For 12 crystals that contain indium, the Debye temperature and mean nearest-neighbour distance were calculated with PET-OMat-S+D3(BJ), using UPET 0.3.1, and are given below.

| crystal | structure | elastic Debye temperature (K) | mean nearest-neighbour distance (Å) |
|---|---|---|---|
| NaIn2AgSe4 | Pc | 142.54 | 2.6263 |
| GaIn3Sb4 | P-43m | 188.90 | 2.7403 |
| In2GeTe | I-42d | 191.23 | 2.7058 |
| GaIn3S6 | P1 | 236.66 | 2.3552 |
| AlIn3Sb2P2 | Amm2 | 247.89 | 2.5622 |
| In3AsP2 | Pmm2 | 265.54 | 2.5688 |
| Ga4InAs2P3 | P1 | 341.53 | 2.3987 |
| AlGaInP3 | Cm | 385.43 | 2.3866 |
| InHO2 | Pa-3 | 497.92 | 1.4624 |
| AlGa4InN6 | R3 | 598.14 | 1.9429 |
| Sc2InN3 | I4/mmm | 676.16 | 2.2221 |
| Sc4InN5 | I4/m | 749.94 | 2.1991 |

- Crystals with a higher Debye temperature mostly had a smaller mean nearest-neighbour distance.
- In3AsP2 and GaIn3S6 went against this. With a Debye temperature of 265.54 K, In3AsP2 exceeded GaIn3S6, at 236.66 K, yet the mean nearest-neighbour distance of In3AsP2 was 2.5688 Å and thus larger than the 2.3552 Å of GaIn3S6.
- No crystal in the table had a mean nearest-neighbour distance above that of GaIn3Sb4, which was 2.7403 Å, or below that of InHO2, which was 1.4624 Å.